This screening covered 17 crystals that contain selenium. Their density of states near the Fermi level and volume per atom were computed with PBE in the unnamed code and are collected in the table. The mean atomic mass depends only on the formula, so it is not a result of the calculations. As is usual for PBE, the calculated volumes tend to be slightly too large, and the densities correspondingly slightly too low.

```
crystal        structure  DOS within 0.2 eV of the Fermi level (states/eV per atom)  mean atomic mass (u)  volume per atom (Å³)
CdSn4Te4Se          I4mm                                                       0.11                 117.7                 31.09
Cd2SnSe3           P-3m1                                                       0.09                  96.7                 24.94
TaBiSe2O2           Cmmm                                                       0.36                  96.6                 20.54
WMoSe6            P4/mmm                                                       0.78                  94.2                 30.22
Lu3Sc5Se           P-62m                                                       1.25                  92.1                 24.81
TaSeO               Cmmm                                                       0.49                  92.0                 16.79
TaVSe5                Pm                                                       0.70                  89.5                 26.85
Nb2Se3            P2_1/m                                                       0.49                  84.5                 20.60
Mn2Bi2Se2O3       I4/mmm                                                       0.33                  81.5                 17.45
NaSc2AgTe2Se2     P4/mmm                                                       0.26                  79.2                 24.28
BiPSe2O2            Cmmm                                                       0.31                  71.6                 19.62
Cu2Se               Cmcm                                                       0.05                  68.7                 18.52
Nb2Ag2Se3O3           R3                                                       0.52                  68.6                 18.28
Cr3Se4              C2/m                                                       0.33                  67.4                 19.99
FeSe           NiAs type                                                       1.16                  67.4                 16.96
Ti5Se4              I4/m                                                       0.75                  61.7                 18.34
Al4AsPSe3          P-6m2                                                       0.17                  50.1                 22.16
```

The density of states near the Fermi level ranges from 0.05 states/eV per atom for Cu2Se to 1.25 states/eV per atom for Lu3Sc5Se. Across the table, the density of states near the Fermi level does not follow the volume per atom in any obvious way. Although the volume per atom of TaSeO (16.79 Å³) is close to that of FeSe (16.96 Å³), their density of states near the Fermi level differs clearly, at 0.49 states/eV per atom and 1.16 states/eV per atom.